Lattice parameter b and density of states near the Fermi level for a set of crystals of space group P2_1

We calculated the lattice parameter b and density of states near the Fermi level of 20 crystals of space group P2_1 with PBEsol, using VASP 6.6.1, and collected the results in the table below.

| crystal | b (Å) | DOS within 0.2 eV of the Fermi level (states/eV per atom) |
|---|---|---|
| VCrSi2 | 4.63 | 0.76 |
| CoNiSi2 | 4.42 | 0.40 |
| CrFeSiGe | 4.54 | 0.87 |
| CoPtSi2 | 4.64 | 0.39 |
| GaRu2Bi | 5.12 | 0.79 |
| Ni2SiGe | 4.53 | 0.37 |
| Cr2GaAs | 4.69 | 0.95 |
| IrRuSiGe | 4.81 | 0.72 |
| GaFe2N | 4.65 | 0.63 |
| NiRuSiGe | 4.64 | 0.22 |
| Al2CuPt | 4.87 | 0.26 |
| InCo2Sb | 4.92 | 0.60 |
| Pd2SiGe | 4.71 | 0.30 |
| ZnBeHg2 | 4.82 | 0.28 |
| Ga2FeCo | 4.57 | 0.94 |
| VFeSi2 | 4.55 | 0.83 |
| IrRuSi2 | 4.70 | 0.68 |
| CoNiSiGe | 4.53 | 0.44 |
| Al2CoIr | 4.72 | 0.62 |
| GaFe2P | 4.49 | 0.83 |

Looking at the density of states near the Fermi level, Cr2GaAs comes out on top with 0.95 states/eV per atom, and NiRuSiGe comes last with 0.22 states/eV per atom. The lattice parameter b and the density of states near the Fermi level appear unrelated in this table, at least in any clear way. With lattice parameters b of 4.55 Å and 4.53 Å, VFeSi2 and CoNiSiGe are almost level, but the density of states near the Fermi level separates them clearly: 0.83 states/eV per atom against 0.44 states/eV per atom. The 3 crystals that contain chromium have a mean density of states near the Fermi level of 0.86 states/eV per atom, compared with 0.55 states/eV per atom for the others.